Distance to the site's neighbours, change in volume per atom and maximum gap near the Fermi level of point defects in crystals that contain gallium

Below, the table shows the distance to the site's neighbours, change in volume per atom and maximum gap near the Fermi level of 10 point defects in crystals that contain gallium, as we calculate them with LDA in VASP.

\begin{tabular}{lrrrrr}
\hline
crystal & crystal structure & defect & mean distance to neighbours (Å) & change in volume (\%) & max. gap near the Fermi level (eV) \\
\hline
GaIn5P6 & Pm & Cd-doped, cell of 24 atoms & 2.496 & -0.30 & 0.554 \\
Ga5As4P & I-4 & In-doped, cell of 30 atoms & 2.570 & 1.46 & 0.687 \\
YScGaN3 & P3m1 & Zn-doped, cell of 24 atoms & 2.229 & 0.39 & 0.743 \\
Al4GaAs5 & Imm2 & 10\% Ge & 2.428 & 0.35 & 0.895 \\
AlGa2InO6 & R3 & Pb-doped, cell of 40 atoms & 2.290 & 1.58 & 1.634 \\
AlGaB2N4 & P3m1 & O-doped, cell of 32 atoms & 1.429 & -0.19 & 1.974 \\
Al2GaInO6 & P-3m1 & 5.56\% Cl & 2.360 & 5.98 & 2.520 \\
MgGa2O4 & spinel & In-doped, cell of 28 atoms & 2.077 & 3.74 & 2.619 \\
GaAlN2 & P3m1 & Si-doped, cell of 36 atoms & 1.769 & 0.07 & 3.085 \\
ScAl2GaO6 & R3 & Sn-doped, cell of 40 atoms & 2.187 & 2.69 & 3.371 \\
\hline
\end{tabular}

The maximum gap near the Fermi level and the distance to the site's neighbours mostly move in opposite directions: a larger maximum gap near the Fermi level usually comes with a smaller distance to the site's neighbours. Sn-doped ScAl2GaO6 does not follow this trend. Its maximum gap near the Fermi level is larger than that of O-doped AlGaB2N4 (3.371 eV against 1.974 eV), but its distance to the site's neighbours is larger (2.187 Å against 1.429 Å). We find a further exception in Al2GaInO6 with 5.56% Cl and Zn-doped YScGaN3. Although Al2GaInO6 with 5.56% Cl has the larger maximum gap near the Fermi level (2.520 eV for Al2GaInO6 with 5.56% Cl, 0.743 eV for Zn-doped YScGaN3), its distance to the site's neighbours of 2.360 Å is larger than the 2.229 Å of Zn-doped YScGaN3. Sn-doped ScAl2GaO6 has the largest maximum gap near the Fermi level in the table (3.371 eV), and Cd-doped GaIn5P6 has the smallest maximum gap near the Fermi level (0.554 eV).